### Calculated electron affinity, mean nearest-neighbour distance, band gap and surface energy of films with (010) faces that contain tellurium

We calculated the electron affinity, mean nearest-neighbour distance, band gap and surface energy of 11 films with (010) faces that contain tellurium with PBE, using VASP, and collect the results here.

| crystal | crystal structure | film | electron affinity (eV) | mean nearest-neighbour distance (Å) | band gap (eV) | surface energy (J/m²) |
|---|---|---|---|---|---|---|
| Hg3TeSe2(010) | Imm2 | 13.6 Å | 4.962 | 2.683 | 0.202 | 0.14 |
| InSbTe3(010) | Cc | 16.3 Å | 4.591 | 2.835 | 0.669 | 0.12 |
| Ga2Te3(010) | Cc | 12.9 Å | 4.311 | 2.615 | 0.606 | 0.25 |
| Pb3TeSe2(010) | C2/m | 20.2 Å | 4.247 | 3.030 | 0.420 | 0.30 |
| InSb3Te4Se2(010) | Cm | 8.4 Å | 4.134 | 2.724 | 1.060 | 0.14 |
| Ag2Te(010) | P2_1/c | 9.1 Å | 4.131 | 2.785 | 0.591 | 0.14 |
| Sb2Te2S(010) | C2/m | 8.3 Å | 3.946 | 2.631 | 1.054 | 0.14 |
| Zn4CdTeS4(010) | R3m | 4.0 Å | 3.400 | 2.326 | 2.502 | 0.19 |
| MgZn2CdTe4(010) | Cm | 4.5 Å | 3.225 | 2.645 | 2.301 | 0.19 |
| Na2Te(010) | Pnma | 9.6 Å | 2.577 | 3.048 | 1.638 | 0.29 |
| RbKLa2Te4(010) | C2/m | 4.7 Å | 2.577 | 3.205 | 2.367 | 0.34 |

In general, crystals with a larger band gap have a smaller electron affinity, although the relation is only approximate. The trend does not hold for Zn4CdTeS4(010) and Na2Te(010). With 2.502 eV against 1.638 eV, Zn4CdTeS4(010) has the larger band gap, and still its electron affinity, at 3.400 eV, is larger than that of Na2Te(010), at 2.577 eV. The mean band gap is 0.561 eV for the 3 crystals that contain selenium and 1.466 eV for all others. The band gap is largest for Zn4CdTeS4(010), with 2.502 eV, and smallest for Hg3TeSe2(010), with 0.202 eV.